We used GPAW with PBEsol to calculate the ionisation energy and mean nearest-neighbour distance of 11 sheets that contain chlorine. The table shows what came out.

```
crystal       ionisation energy (eV)  mean nearest-neighbour distance (Å)
SnCl2                            6.6                                2.844
CaCl2                            8.2                                2.726
SbCl3                            7.1                                2.659
In2PICl2                         5.2                                2.643
CdCl2                            7.9                                2.623
TiPbI3Cl3                        6.4                                2.575
As4Se4I2BrCl                     5.4                                2.558
MgCdCl4                          7.9                                2.529
MgCl2                            8.2                                2.497
GeSnPCl                          5.5                                2.495
MgGeBr5Cl                        7.1                                2.453
```

In this table we could not see any clear relation between the ionisation energy and the mean nearest-neighbour distance. SnCl2 comes out with the largest mean nearest-neighbour distance in the table, 2.844 Å, while MgGeBr5Cl has the smallest, 2.453 Å.